A survey of minimum direct gap and surface energy in films with (11-20) faces

The table summarizes PBEsol results from FLEUR MaX-R8.1 for the minimum direct gap and surface energy of 11 films with (11-20) faces.

```
crystal	crystal structure	film	minimum direct gap (eV)	surface energy (J/m²)
Ag2BrCl(11-20)	R-3m	7.9 Å	0.97	0.3
SrCaF4(11-20)	R-3m	7.9 Å	5.86	0.6
Sn2SeS(11-20)	R-3m	4.1 Å	1.47	0.2
Pb2TeS(11-20)	R-3m	4.4 Å	1.58	0.3
BaCaS2(11-20)	R-3m	8.5 Å	2.24	0.8
InN(11-20)	wurtzite	10.6 Å	0.43	1.4
MgZnO2(11-20)	R-3m	9.0 Å	1.16	1.9
BaAg2S2(11-20)	P-3m1	8.6 Å	1.10	0.5
NaBiS2(11-20)	R-3m	4.0 Å	2.54	0.3
Sn2TeSe(11-20)	R-3m	8.6 Å	0.60	0.3
BiSb(11-20)	R3m	13.3 Å	0.27	0.4
```

At one end of the range sits MgZnO2(11-20), with a surface energy of 1.9 J/m². At the other end is Sn2SeS(11-20), with 0.2 J/m². The minimum direct gap does not follow the surface energy in any clear way across this set.